## Table of volume per atom and density for crystals of space group P-6m2 that contain nitrogen

Calculations with PBE in VASP 6.6.1 give the volume per atom and density of the 11 crystals of space group P-6m2 that contain nitrogen shown in the table. The mean atomic mass column is derived from the formula of each crystal, not calculated.

| crystal | volume per atom (Å³) | density (g/cm³) | mean atomic mass (u) |
|---|---|---|---|
| Na2NCl | 19.601 | 2.02 | 23.9 |
| Sc2ZrS2N2 | 17.138 | 3.78 | 39.0 |
| CrMo3N4 | 9.602 | 8.56 | 49.5 |
| Y2ZrS2N2 | 18.899 | 4.53 | 51.6 |
| Zr5HfN6 | 12.060 | 8.25 | 59.9 |
| HfVN2 | 10.196 | 10.48 | 64.4 |
| Ta2V2CN3 | 10.069 | 10.67 | 64.7 |
| La2ZrS2N2 | 20.724 | 5.28 | 65.9 |
| Ta2CN | 11.256 | 14.31 | 97.0 |
| HfTa2N3 | 11.290 | 14.28 | 97.1 |
| Hf2W3N5 | 10.965 | 14.82 | 97.9 |

In general, the larger the volume per atom, the lower the density, although the trend is not strict. Compare Ta2CN and CrMo3N4: the volume per atom is 11.256 Å³ for Ta2CN and 9.602 Å³ for CrMo3N4, so Ta2CN has the larger volume per atom. Its density, however, is higher: 14.31 g/cm³ against 8.56 g/cm³. Density equals the mean atomic mass divided by the volume per atom. For Ta2CN the mean atomic mass is 97.0 u, for CrMo3N4 it is 49.5 u. The heavier atoms of Ta2CN more than offset its larger volume per atom, which makes Ta2CN the denser crystal. Likewise, La2ZrS2N2 has a larger volume per atom than Sc2ZrS2N2, 20.724 Å³ against 17.138 Å³, while the density of La2ZrS2N2 is higher than that of Sc2ZrS2N2, 5.28 g/cm³ against 3.78 g/cm³. Why is La2ZrS2N2 denser than Sc2ZrS2N2 despite its larger volume per atom? Its atoms are heavier on average (65.9 u against 39.0 u), and density is mean atomic mass over volume per atom. The volumes from PBE are usually slightly above measured values, which makes the densities slightly too low.